### Films that contain magnesium: mean nearest-neighbour distance, surface energy and band gap

Calculated values of the mean nearest-neighbour distance, surface energy and band gap for 11 films that contain magnesium are collected in the table. The calculations used PBEsol in VASP 6.6.1.

\begin{tabular}{lrrrrr}
\hline
crystal & crystal structure & film & mean nearest-neighbour distance (Å) & surface energy (J/m²) & band gap (eV) \\
\hline
MgAl(001) & P2/m & 7.6 Å & 2.892 & 0.67 & 0.00 \\
Mg2Ag(001) & I4/mmm & 15.1 Å & 2.819 & 0.78 & 0.00 \\
MgSc(110) & CsCl type & 5.0 Å & 3.015 & 1.06 & 0.00 \\
MgAg3(100) & I4/mmm & 10.2 Å & 2.841 & 1.14 & 0.00 \\
Mg2PtSi(10-10) & P6\_3/mmc & 11.1 Å & 2.559 & 1.55 & 0.00 \\
Mg3NiC4(010) & Immm & 4.3 Å & 1.699 & 0.91 & 0.66 \\
MgHgTe2(11-20) & R3m & 6.9 Å & 2.759 & 0.29 & 1.28 \\
MgPbS2(010) & Pmmn & 14.2 Å & 2.652 & 0.23 & 1.29 \\
Mg4TeSe3(010) & Cm & 10.8 Å & 2.558 & 0.41 & 2.53 \\
Mg4TeS3(11-20) & P3m1 & 6.2 Å & 2.432 & 0.48 & 2.62 \\
MgSe(110) & zinc blende & 4.2 Å & 2.497 & 0.44 & 3.10 \\
\hline
\end{tabular}

Of all the crystals listed, MgSc(110) has the largest mean nearest-neighbour distance (3.015 Å) and Mg3NiC4(010) the smallest (1.699 Å). In most cases, a crystal with a larger band gap has a smaller mean nearest-neighbour distance. Mg4TeSe3(010) goes against this tendency. Its band gap is larger than that of Mg3NiC4(010) (2.53 eV against 0.66 eV), yet its mean nearest-neighbour distance, 2.558 Å, is larger than the 1.699 Å of Mg3NiC4(010).